### Calculated maximum shift of a host atom and outward shift of the neighbours for silicon vacancies in crystals that contain germanium

Here we look at 11 silicon vacancies in crystals that contain germanium. For each one the table gives maximum shift of a host atom and outward shift of the neighbours, calculated with r2SCAN using VASP.

| crystal | crystal structure | defect | max. shift of a host atom (Å) | mean outward shift of neighbours (Å) |
|---|---|---|---|---|
| Si3Ge2 | R-3m | Si vacancy (site 2 of 3), cell of 29 atoms | 2.2 | -0.56 |
| Si3Ge4Sn3 | R3m | Si vacancy (next to 1 Ge and 3 Si), cell of 29 atoms | 2.1 | -0.53 |
| Si4Ge3Sn | Cm | Si vacancy (next to 3 Si and 1 Sn), cell of 31 atoms | 1.9 | -0.44 |
| HfSi3Ge2N8 | C2 | Si vacancy (site 1 of 2), cell of 27 atoms | 1.7 | -0.45 |
| Si6Ge5Sn | Cm | Si vacancy (site 3 of 6), cell of 23 atoms | 0.5 | -0.22 |
| SiGeSn2 | P-4m2 | Si vacancy, cell of 31 atoms | 0.5 | -0.46 |
| SiGe5 | P-3m1 | Si vacancy, cell of 35 atoms | 0.4 | -0.22 |
| Si14GeSn | P-4m2 | Si vacancy (site 1 of 4), cell of 31 atoms | 0.3 | -0.08 |
| SnGeSiC | P3m1 | Si vacancy (next to 1 C), cell of 31 atoms | 0.2 | 0.24 |
| Si4Ge3 | Cm | Si vacancy (site 2 of 8), cell of 27 atoms | 0.2 | -0.15 |
| Co4Si3Ge | R3 | Si vacancy, cell of 31 atoms | 0.1 | -0.01 |

The Si vacancy in Si3Ge2 has the largest maximum shift of a host atom in the table, 2.2 Å. At the other end, the Si vacancy in Co4Si3Ge has the smallest maximum shift of a host atom, 0.1 Å. The outward shift of the neighbours and the maximum shift of a host atom tend to move in opposite directions. A crystal with a larger outward shift of the neighbours usually has a smaller maximum shift of a host atom. The Si vacancy in Si4Ge3Sn and the Si vacancy in SiGeSn2 go against this tendency. The Si vacancy in Si4Ge3Sn has the larger outward shift of the neighbours of the two (-0.44 Å and -0.46 Å), but its maximum shift of a host atom of 1.9 Å is larger than that of the Si vacancy in SiGeSn2, which is 0.5 Å.